**The defect formation energy and density of states near the Fermi level of point defects in crystals that contain ruthenium from calculation**

For each of 10 point defects in crystals that contain ruthenium, the table gives the defect formation energy and density of states near the Fermi level as calculated with PBEsol in VASP.

```
crystal     crystal structure                                                                                      defect  defect formation energy (eV)  DOS within 0.4 eV of the Fermi level (states/eV per atom)
Al8Cu2PtRu               C222                                 Pt-on-Cu antisite (next to 8 Al and 2 Ru), cell of 36 atoms                          -1.3                                                        0.4
Y2CoRu3                  R-3m                                                         Ru-on-Co antisite, cell of 24 atoms                           0.0                                                        1.2
LuRu3C                   Cmmm  Lu-on-Ru antisite (site 1 of 2), +2.4% biaxial strain in the (110) plane, cell of 30 atoms                           0.2                                                        0.7
HfRu                     Cmmm                         Ru vacancy, −2% biaxial strain in the (110) plane, cell of 31 atoms                           2.4                                                        0.3
Ru3Re                P6_3/mmc                                                                Ru vacancy, cell of 23 atoms                           3.2                                                        0.8
NbIrRu2                P4/mmm                                                                Ir vacancy, cell of 31 atoms                           3.6                                                        0.9
SrRuO3                   Cmcm                                                   O vacancy (5-fold site), cell of 29 atoms                           3.7                                                        0.6
Ru4Pb4O13               F-43m                                                   O vacancy (site 1 of 3), cell of 41 atoms                           3.8                                                        0.6
RuWO4                 P-42_1m                                          O vacancy (next to 2 Ru and 1 W), cell of 23 atoms                           4.2                                                        0.3
TaNbRu6                P4/mmm                                                                Nb vacancy, cell of 31 atoms                           4.7                                                        1.2
```

Knowing the density of states near the Fermi level of a crystal in this set says little about its defect formation energy. The defects are neutral, and their energies are for atoms exchanged with the pure elements.